Crystals of space group R-3m: Fermi velocity, density and volume per atom

For 10 crystals of space group R-3m, Fermi velocity, density and volume per atom were computed at the PBE level using VASP and are summarized in the table.

| crystal | mean Fermi velocity (×10⁵ m/s) | density (g/cm³) | volume per atom (Å³) |
|---|---|---|---|
| CrPdO2 | 2.986 | 6.839 | 11.6 |
| Cd3Pb | 9.846 | 8.743 | 25.9 |
| LiGaTe2 | 4.375 | 5.493 | 25.1 |
| Ru2N | 4.293 | 10.714 | 11.2 |
| ZrAl | 4.029 | 4.850 | 20.2 |
| CdHg | 12.349 | 10.450 | 24.9 |
| ScAlBi2 | 5.081 | 7.506 | 27.1 |
| Mn2NF | 2.596 | 5.567 | 10.7 |
| Ga2TeN | 7.499 | 6.589 | 17.7 |
| V2N | 2.906 | 6.006 | 10.7 |

Crystals with a larger volume per atom tend to have a higher Fermi velocity. Compared with CdHg, ScAlBi2 has a larger volume per atom (27.1 Å³ against 24.9 Å³), while its Fermi velocity is lower (5.081 ×10⁵ m/s against 12.349 ×10⁵ m/s).

LiGaTe2 and CdHg have nearly equal volume per atom (25.1 Å³ and 24.9 Å³) but clearly different Fermi velocity (4.375 ×10⁵ m/s and 12.349 ×10⁵ m/s). CdHg has the highest Fermi velocity in the table (12.349 ×10⁵ m/s), and Mn2NF has the lowest Fermi velocity (2.596 ×10⁵ m/s). PBE typically gives volumes slightly larger than measured, and hence densities slightly too low.